## Computed minimum direct gaps for a set of crystals that contain potassium

The table lists the minimum direct gaps of 12 crystals that contain potassium, calculated with PBE in Quantum ESPRESSO. All calculations use structures previously relaxed with PBEsol. Mean atomic masses are derived from the formulas, not from the calculations.

<table>
<tr><th>crystal</th><th>mean atomic mass (u)</th><th>minimum direct gap (eV)</th></tr>
<tr><td>KClO3 (P2_1/m)</td><td>24.51</td><td>5.48</td></tr>
<tr><td>KAgB2H8 (P3m1)</td><td>14.72</td><td>3.21</td></tr>
<tr><td>K2NaAlF6 (Fm-3m)</td><td>24.22</td><td>7.18</td></tr>
<tr><td>KAlSiO4 (P6_3)</td><td>22.59</td><td>4.74</td></tr>
<tr><td>KNbO3 (R-3)</td><td>36.00</td><td>4.07</td></tr>
<tr><td>KAsO2 (Pbcm)</td><td>36.50</td><td>3.80</td></tr>
<tr><td>KLaTi2O6 (Amm2)</td><td>36.97</td><td>2.10</td></tr>
<tr><td>K3Sb (P6_3/mmc)</td><td>59.76</td><td>0.50</td></tr>
<tr><td>KPbCl3 (cubic perovskite)</td><td>70.53</td><td>1.97</td></tr>
<tr><td>KMgAs (P6_3mc)</td><td>46.11</td><td>0.39</td></tr>
<tr><td>KInBrCl (P4mm)</td><td>67.32</td><td>2.85</td></tr>
<tr><td>KLiBi2O6 (R3)</td><td>56.00</td><td>0.33</td></tr>
</table>

A larger minimum direct gap mostly goes with a lower mean atomic mass in these crystals. A deviation: KClO3 has minimum direct gap 5.48 eV and mean atomic mass 24.51 u, while KAgB2H8 has minimum direct gap 3.21 eV and mean atomic mass 14.72 u. Although the minimum direct gap of KClO3 is larger, its mean atomic mass is higher.